This table holds calculated densities of states near the Fermi level for 6 crystals that contain barium. I ran the calculations in FLEUR MaX-R8.1 at the WC level. All calculations start from structures that I relaxed earlier with PBE. No calculation was needed for the mean atomic mass, since the formula fixes it.

| crystal | structure | mean atomic mass (u) | DOS within 0.2 eV of the Fermi level (states/eV per atom) |
|---|---|---|---|
| BaLuAl4Ge4 | P2/m | 71.1 | 0.230 |
| BaTaO3 | cubic perovskite | 73.3 | 0.240 |
| BaMoO3 | cubic perovskite | 56.3 | 0.391 |
| BaSn | Cmcm | 128.0 | 0.411 |
| BaGa4Au3 | P4/mmm | 125.9 | 0.426 |
| Ba2Sb | I4/mmm | 132.1 | 0.614 |

I find that a higher density of states near the Fermi level usually goes with a higher mean atomic mass here. One deviation concerns BaMoO3 and BaLuAl4Ge4: with 0.391 states/eV per atom against 0.230 states/eV per atom, BaMoO3 has the higher density of states near the Fermi level, yet its mean atomic mass, 56.3 u, is lower than the 71.1 u of BaLuAl4Ge4. Of the crystals listed, Ba2Sb has the highest density of states near the Fermi level (0.614 states/eV per atom) and BaLuAl4Ge4 the lowest density of states near the Fermi level (0.230 states/eV per atom).